**Extinction coefficient at 193 nm and mean nearest-neighbour distance across crystals that contain fluorine**

Calculations with r2SCAN in VASP 6.6.1 gave the extinction coefficient at 193 nm and mean nearest-neighbour distance listed here. The table holds 7 crystals that contain fluorine.

| crystal | structure | extinction coefficient at 193 nm | mean nearest-neighbour distance (Å) |
|---|---|---|---|
| ZrPdF6 | R-3 | 0.24 | 2.037 |
| CaHF | P-43m | 0.31 | 2.353 |
| Ca4H3F5 | P-43m | 0.43 | 2.355 |
| CaHF | half-Heusler | 0.66 | 2.354 |
| Ca4H7F | P-43m | 0.68 | 2.347 |
| CaHF | P4/nmm | 0.72 | 2.355 |
| Sc2In2Sb3F3 | C2 | 1.62 | 2.419 |

As a rule, a larger mean nearest-neighbour distance comes with a higher extinction coefficient at 193 nm. The rule is not strict. Ca4H3F5 and Ca4H7F are one exception. The mean nearest-neighbour distance of Ca4H3F5 is larger (2.355 Å against 2.347 Å). But its extinction coefficient at 193 nm is lower (0.43 against 0.68). The extinction coefficient at 193 nm ranges from 0.24 for ZrPdF6 to 1.62 for Sc2In2Sb3F3.